# Crystals that contain lead: minimum direct gap and effective electron mass

Listed below are 12 crystals that contain lead together with their minimum direct gap and effective electron mass. The values come from r2SCAN calculations performed in VASP. The crystal structures used here had previously been relaxed with rev-vdW-DF2. The mean atomic mass given in the table is derived from the composition alone.

```
crystal,structure,minimum direct gap (eV),electron mass (mₑ),mean atomic mass (u)
BePbF4,Pnma,5.77,0.809,49
MgPbSeS,P6_3mc,2.39,0.406,86
MgPbO2,P4/nmm,2.26,0.422,66
Mg2GePbO4,Cm,2.24,0.470,49
SnPbO2,Cmc2_1,2.01,0.287,89
SnPbO2,Cm,1.81,0.337,89
CdPbSeS,P6_3mc,1.70,0.313,108
PbSnS2,R3m,1.30,0.401,98
PbSe,Cmcm,1.13,0.149,143
Sc4PbTe7,P-3m1,1.13,0.777,107
HgPbSeS,P6_3mc,1.07,0.252,130
SnPb2TeSe2,P3m1,0.46,0.137,136
```

- The effective electron masses range from 0.137 mₑ for SnPb2TeSe2 to 0.809 mₑ for BePbF4.
- Crystals with a higher mean atomic mass tend to have a smaller effective electron mass, although the trend is not without exceptions.
- One departure concerns Sc4PbTe7 and MgPbSeS. The mean atomic mass is 107 u for Sc4PbTe7 and 86 u for MgPbSeS, while the effective electron mass is 0.777 mₑ and 0.406 mₑ respectively, so the effective electron mass of Sc4PbTe7 is larger despite the higher mean atomic mass.
- CdPbSeS and Sc4PbTe7 have nearly the same mean atomic mass (108 u and 107 u) but clearly different effective electron masses (0.313 mₑ and 0.777 mₑ).